**Computed values for crystals of 5 elements: formation energy and density**

The following data cover 8 crystals of 5 elements. Their formation energy and density were calculated with HSE06, using VASP. The mean atomic mass requires no calculation, being determined by the formula.

| crystal | structure | formation energy (eV/atom) | mean atomic mass (u) | density (g/cm³) |
|---|---|---|---|---|
| BaCaScNbO6 | R3 | -3.259 | 41.1 | 5.2 |
| Na2BH4ClO4 | P4/nmm | -1.668 | 13.4 | 2.1 |
| Al3GaTe2Se2S2 | P1 | -0.864 | 62.8 | 3.8 |
| ZnCuAgSiSe4 | I-4 | -0.507 | 72.6 | 5.3 |
| ZnCuAgSnSe4 | P1 | -0.503 | 83.9 | 5.6 |
| Cd2Ag4GeSnS8 | Pm | -0.439 | 69.0 | 4.8 |
| Cu2HgSnSeS3 | Cm | -0.391 | 77.7 | 5.8 |
| CdAg2SnTe3S | Cc | -0.335 | 107.7 | 5.7 |

The formation energy ranges from -3.259 eV/atom for BaCaScNbO6 to -0.335 eV/atom for CdAg2SnTe3S. Where the formation energy is higher, the mean atomic mass is generally higher too. One departure from the tendency involves Na2BH4ClO4 and BaCaScNbO6. Although Na2BH4ClO4 has the higher formation energy of the two, at -1.668 eV/atom against -3.259 eV/atom, its mean atomic mass of 13.4 u is lower than the 41.1 u of BaCaScNbO6. For the 4 crystals that contain tin, the formation energy averages -0.417 eV/atom. The remaining entries average -1.575 eV/atom.